### Computed change in volume per atom and distance to the site's neighbours across point defects in crystals that contain arsenic

This section collects change in volume per atom and distance to the site's neighbours for 13 point defects in crystals that contain arsenic. The values are results of rev-vdW-DF2 calculations carried out with CP2K.

| crystal | crystal structure | defect | change in volume (%) | mean distance to neighbours (Å) |
|---|---|---|---|---|
| InAs | zinc blende | 25% Pb | 5.86 | 2.82 |
| In4Sb3As | P-43m | 25% Sn | 3.30 | 2.89 |
| Al3In2As5 | Imm2 | Se-doped, cell of 30 atoms | 1.29 | 2.68 |
| AlGaInAs3 | Imm2 | 6.67% Se | 1.29 | 2.68 |
| Al2Ga3SbAs4 | R3m | 8.33% Se | 0.91 | 2.60 |
| Nb2AsP | Imm2 | 20% Si | 0.62 | 2.61 |
| AlAs | zinc blende | Cl-doped, cell of 54 atoms | 0.35 | 2.66 |
| Ca3Ag3SbAs2 | P-62m | Zn-doped, cell of 54 atoms | 0.12 | 3.19 |
| Al2Ga2Sb2AsP | Pm | 25% Si | 0.01 | 2.57 |
| CdGeAs2 | I-42d | Si-doped, cell of 32 atoms | -0.36 | 2.51 |
| GaAs | zinc blende | 12.5% Si | -0.79 | 2.40 |
| Ru2BiAsO6 | R3 | Mg-doped, cell of 40 atoms | -0.81 | 2.18 |
| VCrAs2 | Pmc2_1 | 25% P | -3.38 | 2.54 |

There is a general tendency for the change in volume per atom to be larger in crystals whose distance to the site's neighbours is larger. An exception is found in Zn-doped Ca3Ag3SbAs2 and Se-doped Al3In2As5. The distance to the site's neighbours is 3.19 Å for Zn-doped Ca3Ag3SbAs2 and 2.68 Å for Se-doped Al3In2As5, so Zn-doped Ca3Ag3SbAs2 has the larger distance to the site's neighbours, while its change in volume per atom, 0.12 %, is smaller than that of Se-doped Al3In2As5, 1.29 %. The distance to the site's neighbours ranges from 2.18 Å for Mg-doped Ru2BiAsO6 to 3.19 Å for Zn-doped Ca3Ag3SbAs2. If the table is split into the 4 crystals that contain antimony and the remainder, the mean distance to the site's neighbours is 2.81 Å in the first group and 2.56 Å in the second.